Crystals of two elements compared by formation energies

This memo covers 11 crystals of two elements. Their formation energies come from RPA@r2SCAN calculations run in VASP and are given in the table that follows. Before these calculations, all structures had been relaxed with r2SCAN. The mean atomic mass follows from the formula, so it does not depend on the method used.

| crystal | mean atomic mass (u) | formation energy (eV/atom) |
|---|---|---|
| CaO (rock salt) | 28.0 | −3.233 |
| MgO (zinc blende) | 20.2 | −2.916 |
| TiN (NiAs type) | 30.9 | −1.527 |
| VB2 (P6/mmm) | 24.2 | −0.716 |
| NbB2 (R-3m) | 38.2 | −0.665 |
| BaGe2 (CdI2 type) | 94.2 | −0.562 |
| NbPd (P4/nmm) | 99.7 | −0.329 |
| CoSi2 (fluorite) | 38.4 | −0.300 |
| SnTe (rock salt) | 123.2 | −0.252 |
| VRu (Imma) | 76.0 | −0.241 |
| Cu2Ge (P4/nmm) | 66.6 | 0.074 |

The table shows a positive tendency between formation energy and mean atomic mass. A higher formation energy mostly comes with a higher mean atomic mass. A counterexample: Cu2Ge (formation energy 0.074 eV/atom, mean atomic mass 66.6 u) and NbPd (formation energy −0.329 eV/atom, mean atomic mass 99.7 u). The formation energy of Cu2Ge is higher, yet its mean atomic mass is lower. The highest formation energy in the table belongs to Cu2Ge, and the lowest formation energy belongs to CaO.